## Formation energy and volume per atom in crystals that contain aluminium

The table holds the formation energy and volume per atom of 11 crystals that contain aluminium. All values are my own calculations with PBE+D3, run in SIESTA.

| crystal | formation energy (eV/atom) | volume per atom (Å³) |
|---|---|---|
| AlGaInAs3 (Cm) | -0.3580 | 25.40 |
| Al3SbAsP (Imm2) | -0.3908 | 24.53 |
| Al2SeS (P-6m2) | -0.8462 | 23.83 |
| Al3As2P (Cmc2_1) | -0.5434 | 22.59 |
| Al7InP8 (R3m) | -0.5785 | 21.44 |
| AlGa5P6 (Cm) | -0.4620 | 20.86 |
| AlBAsN (P-6m2) | -0.2301 | 16.59 |
| AlGa2InO6 (R3) | -2.0568 | 10.38 |
| Al2Ga2SiO8 (C2/m) | -2.5873 | 10.13 |
| MgAl2O4 (spinel) | -3.0792 | 9.72 |
| Li3AlGa2O6 (C2/m) | -2.1824 | 8.24 |

On the whole, the volume per atom is larger where the formation energy is higher. An exception I find is AlBAsN, whose formation energy (-0.2301 eV/atom) is higher than that of Al2SeS (-0.8462 eV/atom) while its volume per atom (16.59 Å³) is smaller than that of Al2SeS (23.83 Å³). The 4 crystals that contain oxygen have a mean volume per atom of 9.62 Å³, the others one of 22.18 Å³.